**Table of band gap, ionisation energy and electron affinity for films that contain nitrogen**

The values in the table are computed ones: the band gap, ionisation energy and electron affinity of 16 films that contain nitrogen, from PBEsol runs in GPAW.

| crystal | crystal structure | film | band gap (eV) | ionisation energy (eV) | electron affinity (eV) |
|---|---|---|---|---|---|
| Ge2N2O(110) | Cmc2_1 | 9.8 Å | 1.980 | 6.617 | 4.6 |
| Ge15Sb2N18(0001) | – | 8 Å, Sb at the surface | 0.722 | 5.162 | 4.4 |
| Si15P2N18(0001) | – | 7 Å, P at the surface | 1.484 | 5.842 | 4.4 |
| Zn2NCl(010) | Pna2_1 | 10.9 Å | 2.136 | 6.303 | 4.2 |
| Al2PN(11-20) | P3m1 | 5.2 Å | 1.382 | 5.394 | 4.0 |
| In2SbN(11-20) | R3m | 3.9 Å | 0.971 | 4.983 | 4.0 |
| Sc2GaN3(10-10) | P-3m1 | 8.1 Å | 0.788 | 4.302 | 3.5 |
| Ta2NbN5(001) | – | 10 Å, Nb at the surface | 1.169 | 4.644 | 3.5 |
| Mg2Si3GeN6(110) | – | 10 Å, Ge at the surface | 2.102 | 5.473 | 3.4 |
| Sc2InN3(001) | Immm | 9.6 Å | 0.695 | 3.792 | 3.1 |
| Al3B5Sb2N10(11-20) | – | 7 Å, Sb at the surface | 1.958 | 4.941 | 3.0 |
| ScAlN2(11-20) | R-3m | 9.1 Å | 0.836 | 3.784 | 2.9 |
| YSc2InN4(100) | I-4m2 | 4.6 Å | 0.980 | 3.622 | 2.6 |
| Y2ScInN4(110) | P4mm | 7.1 Å | 1.037 | 3.551 | 2.5 |
| Sc2Al3N5(001) | – | 10 Å, Sc at the surface | 0.338 | 2.551 | 2.2 |
| Ca3BN3(110) | P4/mmm | 7.5 Å | 0.840 | 2.920 | 2.1 |

The electron affinity spans the range from 2.1 eV for Ca3BN3(110) to 4.6 eV for Ge2N2O(110). A larger electron affinity is usually found in the crystals with a higher ionisation energy, although not in every case.

The tendency does not hold for Mg2Si3GeN6(110) and In2SbN(11-20). The ionisation energy of Mg2Si3GeN6(110) is higher, 5.473 eV compared with 4.983 eV, but its electron affinity, 3.4 eV, is smaller than that of In2SbN(11-20), 4.0 eV. We see the same kind of deviation for Al3B5Sb2N10(11-20) relative to Sc2GaN3(10-10). Its ionisation energy is higher (4.941 eV, compared with 4.302 eV for Sc2GaN3(10-10)), and still its electron affinity is smaller, at 3.0 eV as opposed to 3.5 eV. For the 6 crystals that contain scandium, the electron affinity averages 2.8 eV, compared with 3.8 eV for all the others. For In2SbN(11-20) the ionisation energy is 4.983 eV, for Al3B5Sb2N10(11-20) it is 4.941 eV, almost the same. Their electron affinity, on the other hand, is 4.0 eV and 3.0 eV.